**Calculated volume per atom and density of crystals that contain niobium**

For this screening we calculated the volume per atom and density of 11 crystals that contain niobium using r2SCAN as implemented in GPAW 26.7.0, and the results are collected in the table. Mean atomic masses are included for reference. They come from the formulas, not from the calculations.

| crystal | volume per atom (Å³) | density (g/cm³) | mean atomic mass (u) |
|---|---|---|---|
| Ta2NbC3 (C2/m) | 11.152 | 12.181 | 82 |
| Nb3Ir (Pm-3n) | 17.061 | 11.459 | 118 |
| TaNbC2 (P-6) | 12.199 | 10.137 | 74 |
| NbMo2 (CdI2 type) | 16.338 | 9.649 | 95 |
| Nb2CrMoN2 (P4mm) | 11.736 | 8.531 | 60 |
| NbCrN (P4/nmm) | 11.090 | 7.931 | 53 |
| NbCoSi (P-62m) | 13.301 | 7.487 | 60 |
| NbMoSi2Ge2 (Pm) | 15.533 | 6.954 | 65 |
| Ba2NbInO6 (Fm-3m) | 14.345 | 6.695 | 58 |
| NbAl3 (Cu3Au type) | 15.701 | 4.597 | 43 |
| Nb2O5 (Pbam) | 16.999 | 3.709 | 38 |

The density spans from 3.709 g/cm³ for Nb2O5 up to 12.181 g/cm³ for Ta2NbC3. Crystals with a higher mean atomic mass mostly have a higher density as well, though the trend is not strict. Compare NbMoSi2Ge2 with NbCrN: the mean atomic mass is higher for NbMoSi2Ge2 (65 u against 53 u), while the density is lower (6.954 g/cm³ against 7.931 g/cm³). Although the atoms of NbMoSi2Ge2 are heavier than those of NbCrN, NbMoSi2Ge2 is less dense. This comes down to space: the volume per atom is 15.533 Å³ for NbMoSi2Ge2 and 11.090 Å³ for NbCrN.